Table of formation energy and net spin moment per atom for crystals of four elements

Below are the formation energy and net spin moment per atom of 14 crystals of four elements. None of these numbers are measured. They come from PBEsol calculations done in the unnamed code.

```
crystal	formation energy (eV/atom)	net moment per atom (μB)
CoNi3Cu8Ag4 (P3m1)	0.18	0.175
V2Pd3PtGe2 (Pm)	-0.33	0.279
Ba2NaRuO6 (Fm-3m)	-1.92	0.030
ScMn2SbO6 (Fm-3m)	-1.50	1.000
BaSr2Fe3O9 (P-3m1)	-2.07	0.688
ScTiAl2O6 (R3)	-3.10	0.100
Sr2VSbO6 (Amm2)	-2.33	0.075
In2Co3Pd3Sn2 (Pmm2)	-0.12	0.255
Sr3Cu2PbO6 (C2)	-1.84	0.001
VCo2SiGe (Cmcm)	-0.21	0.079
PrBi2BrO4 (P4/mmm)	-2.00	0.229
BaHfV2O7 (Imma)	-2.72	0.181
GaFe2AgTe4 (P1)	0.11	0.815
Gd2AlGaO6 (Cm)	-2.79	1.400
```

The net spin moment per atom does not say much about the formation energy here. The two do not follow any clear pattern. Looking at the net spin moment per atom, the range runs from 0.001 μB for Sr3Cu2PbO6 up to 1.400 μB for Gd2AlGaO6.